# A table of sheets that contain sulfur with ionisation energy and electron affinity

We ran PW91 in PySCF 2.15.1 on 6 sheets that contain sulfur. What came out is the ionisation energy and electron affinity you see in the table. We didn't relax the structures in this step. They'd been relaxed with PBE+D3(BJ) before.

| crystal | form | ionisation energy (eV) | electron affinity (eV) |
|---|---|---|---|
| WS2 | single layer | 5.7 | 3.796 |
| WSeS | 4 layers | 5.1 | 4.228 |
| MoSeS | 2 layers | 5.7 | 4.544 |
| PtSnS4 | 2 layers | 6.1 | 4.763 |
| HfSeS | 2 layers | 6.0 | 5.201 |
| ZrSnS4 | 2 layers | 6.6 | 6.516 |

Put the ionisation energy next to the electron affinity. Mostly, when one goes up, so does the other. But look at WS2 and WSeS. WS2 has the higher ionisation energy, 5.7 eV against 5.1 eV. Yet its electron affinity is smaller: 3.796 eV against 4.228 eV. Which crystal has the largest electron affinity? That's ZrSnS4, at 6.516 eV. The smallest belongs to WS2, at 3.796 eV.